# Table of band gap and electron affinity for films that contain copper

Each row gives one of 12 films that contain copper. The columns hold the band gap and electron affinity, as calculated with PBEsol in the unnamed code.

| crystal | crystal structure | film | band gap (eV) | electron affinity (eV) |
|---|---|---|---|---|
| Li9CuO5(311) | – | 14 Å, Cu at the surface | 1.92 | 1.328 |
| AlCuO2(10-10) | P6_3/mmc | 12.3 Å | 1.50 | 3.397 |
| SrCu2SiS4(100) | I-42m | 9.2 Å | 1.34 | 3.555 |
| In2CuAgS4(100) | I-4 | 11.2 Å | 0.99 | 4.141 |
| ScIn2Cu3O6(010) | C2/m | 9.8 Å | 0.70 | 3.752 |
| AlCu2BS4(100) | I-4 | 10.1 Å | 0.63 | 5.045 |
| MgZn2CuO4(110) | – | 8 Å, Mg at the surface | 0.53 | 3.973 |
| Ba2CuP2O8(001) | C2/m | 6.6 Å | 0.51 | 4.508 |
| SrCu2S2(100) | I4/mmm | 11.2 Å | 0.34 | 3.491 |
| Cu2GeTeS2(100) | Imm2 | 3.9 Å | 0.32 | 4.465 |
| InCu3O2(0001) | R-3m | 13.0 Å | 0.26 | 4.037 |
| Ba2CuP2S2O6(001) | – | 13 Å, S at the surface | 0.18 | 6.252 |

- Of all entries, Ba2CuP2S2O6(001) shows the largest electron affinity (6.252 eV). The smallest electron affinity belongs to Li9CuO5(311) (1.328 eV).
- Crystals with a larger band gap mostly have a smaller electron affinity. The tendency has exceptions.
- Compare In2CuAgS4(100) with SrCu2S2(100). The band gap of In2CuAgS4(100) is larger, at 0.99 eV versus 0.34 eV. Its electron affinity, at 4.141 eV versus 3.491 eV, is larger all the same.